The following table gives calculated values of band gap and surface energy for 9 films with (100) faces. All values were obtained with PBE+D3 in SIESTA.

| crystal | crystal structure | film | band gap (eV) | surface energy (J/m²) |
|---|---|---|---|---|
| CdSO4(100) | Pmn2_1 | 13.2 Å | 2.57 | 0.64 |
| MgPbO2(100) | P4/nmm | 8.0 Å | 0.31 | 1.21 |
| AlGa4As4P(100) | I-4m2 | 8.0 Å | 1.14 | 0.84 |
| NaZnP(100) | P4/nmm | 12.0 Å | 0.86 | 0.92 |
| CaHgF4(100) | Cmmm | 10.9 Å | 1.99 | 0.57 |
| SiGeO4(100) | Cmmm | 12.3 Å | 2.20 | 1.48 |
| ZnSnO3(100) | C2/m | 6.3 Å | 0.50 | 0.94 |
| LaSbO4(100) | Pbcn | 8.1 Å | 2.13 | 1.35 |
| AgP2(100) | P2_1/c | 11.3 Å | 1.04 | 0.65 |

Of the crystals listed, SiGeO4(100) has the highest surface energy, at 1.48 J/m², and CaHgF4(100) the lowest surface energy, at 0.57 J/m². The table offers no clear connection between the band gap of a crystal and its surface energy. Of the crystals in the table, 5 contain oxygen. Their mean surface energy is 1.12 J/m², while that of the remaining crystals is 0.74 J/m².